Computed maximum atomic spin moments of crystals that contain copper

Using Quantum ESPRESSO 7.5 with PBE+D3(BJ), I obtained maximum atomic spin moments for 10 crystals that contain copper. These are listed in the table. The column with the mean atomic mass comes from the formulas, not from the calculations. Some of these crystals exist only on paper, and calculations like these do not show whether they can all be made.

```
crystal,structure,mean atomic mass (u),max. spin moment of an atom (μB)
CuSiO3,Pmma,27.93,0.662
MgCuO2,P-6m2,29.96,0.214
Mg3CuCl8,P2/m,35.01,0.541
CuSe2C2N2,P-1,39.07,0.368
GaCuO2,P3m1,41.32,0.274
CuCl2,R-3m,44.82,0.526
Cd3Cu2Sn3O8,P4mm,59.28,0.120
CuSn3O4,Fmm2,60.46,0.445
CuSn3O4,P4mm,60.46,0.384
MgCuBr3Cl,Cm,60.50,0.415
```

I find the largest maximum atomic spin moment for CuSiO3 (0.662 μB) and the smallest for Cd3Cu2Sn3O8 (0.120 μB). No clear connection between the maximum atomic spin moment and the mean atomic mass shows up in these results. Averaged over the 3 crystals that contain chlorine, the maximum atomic spin moment is 0.494 μB, against 0.352 μB for the remaining ones.